The table below lists the mean nearest-neighbour distance and minimum optical phonon frequency of 7 crystals that contain sulfur, calculated with rev-vdW-DF2 in VASP 6.6.1.

| crystal | structure | mean nearest-neighbour distance (Å) | min. optical phonon at Γ (cm⁻¹) |
|---|---|---|---|
| HfPtSe2S2 | P3m1 | 2.521 | 26.6 |
| Mo2Se3S | P3m1 | 2.498 | 26.6 |
| Mg2Ga2Te2S3 | P-3m1 | 2.448 | 30.2 |
| ZnHgS2 | P-3m1 | 2.440 | 18.6 |
| TiPtSe2S2 | Cm | 2.416 | 92.0 |
| ZrSO | P3m1 | 2.274 | 205.3 |
| Au2C2SN2O | Pm | 1.457 | 45.8 |

An inverse relation between mean nearest-neighbour distance and minimum optical phonon frequency is apparent. Crystals whose mean nearest-neighbour distance is larger generally have a lower minimum optical phonon frequency, though not in every case. An exception is HfPtSe2S2. Its mean nearest-neighbour distance (2.521 Å) is larger than that of ZnHgS2 (2.440 Å), yet its minimum optical phonon frequency, 26.6 cm⁻¹, is higher than the 18.6 cm⁻¹ of ZnHgS2. With a mean nearest-neighbour distance of 2.521 Å, HfPtSe2S2 stands at the top of the set. Au2C2SN2O stands at the bottom, with 1.457 Å.